Computed volume per atom and basal-plane lattice thermal conductivity at 300 K of crystals that contain tin

Here are 6 crystals that contain tin. For each one we give the volume per atom and basal-plane lattice thermal conductivity at 300 K, calculated with PBEsol in the unnamed code.

| crystal | volume per atom (Å³) | basal-plane lattice thermal conductivity at 300 K (W/(m K)) |
|---|---|---|
| Si3Sn (R3m) | 23.318 | 47.61 |
| ZnSnAs2 (I-42d) | 25.017 | 15.02 |
| ZnSnN2 (I-42d) | 13.392 | 46.30 |
| ZnSnP2 (I-42d) | 22.282 | 38.12 |
| SiGe2Sn3 (P3m1) | 28.026 | 30.08 |
| ZnSnSb2 (I-42d) | 31.032 | 10.32 |

The volume per atom spans a range from 13.392 Å³ for ZnSnN2 to 31.032 Å³ for ZnSnSb2. Crystals with a higher basal-plane lattice thermal conductivity at 300 K tend to have a smaller volume per atom. Take Si3Sn and ZnSnN2. The basal-plane lattice thermal conductivity at 300 K of Si3Sn is higher, 47.61 W/(m K) against 46.30 W/(m K). But its volume per atom is larger, 23.318 Å³ against 13.392 Å³.